**Calculated elastic constant C11, density and elastic constant C44 for crystals that contain tin**

For 7 crystals that contain tin, elastic constant C11, density and elastic constant C44 were calculated with PBEsol in VASP. The table sums up what came out.

| crystal | structure | C11 (GPa) | density (g/cm³) | C44 (GPa) |
|---|---|---|---|---|
| HfSnPb2O6 | P4/mmm | 320.88 | 9.79 | 75.81 |
| YPdSn | half-Heusler | 147.01 | 7.42 | 23.00 |
| SiSnC2 | P6_3mc | 334.15 | 5.44 | 90.46 |
| Mg4ZnSnO6 | P-3m1 | 260.25 | 5.04 | 46.80 |
| Sr3SnO | Pm-3m | 97.70 | 4.98 | 40.97 |
| Cs2SnI6 | Fm-3m | 15.50 | 4.93 | 7.75 |
| KSnF3 | cubic perovskite | 96.25 | 3.55 | 6.43 |

Sorting by elastic constant C11 mostly sorts by density as well: crystals with a higher elastic constant C11 generally show a higher density. SiSnC2 and HfSnPb2O6 are a case where it does not hold. SiSnC2 has 334.15 GPa for elastic constant C11 and HfSnPb2O6 has 320.88 GPa, yet the density of SiSnC2 is lower, at 5.44 g/cm³ against 9.79 g/cm³. The density is highest for HfSnPb2O6, at 9.79 g/cm³, and lowest for KSnF3, at 3.55 g/cm³.